## Crystals of three elements: calculated mean nearest-neighbour distance and Young's modulus

I ran MACE-MPA-0 calculations in MACE 0.3.16 for 9 crystals of three elements and collected their mean nearest-neighbour distance and Young's modulus in the table below.

```
crystal           mean nearest-neighbour distance (Å)  Young's modulus (GPa)
CoMoB (P-62m)                                    2.23                 355.31
TiVSi2 (Pmmm)                                    2.56                 154.14
Rb4ZrSe4 (P-43m)                                 2.99                  21.58
Ga4BiSb3 (Pmm2)                                  2.69                  58.91
MnCo6Pt (Fm-3m)                                  2.56                 244.44
FeCoB (Cm)                                       2.11                 354.54
Mg3Te2Se (P3m1)                                  2.70                  36.98
Nb2CrSi6 (C222)                                  2.53                 349.85
NiPdGe (Pmn2_1)                                  2.46                  72.25
```

Crystals with a larger mean nearest-neighbour distance tend to have a lower Young's modulus, though not in every case. One exception is MnCo6Pt: its mean nearest-neighbour distance is larger than that of NiPdGe (2.56 Å against 2.46 Å), yet its Young's modulus is higher (244.44 GPa against 72.25 GPa). A close match in mean nearest-neighbour distance does not mean a close match in Young's modulus. TiVSi2 (2.56 Å) and Nb2CrSi6 (2.53 Å) show this, with Young's moduli of 154.14 GPa and 349.85 GPa.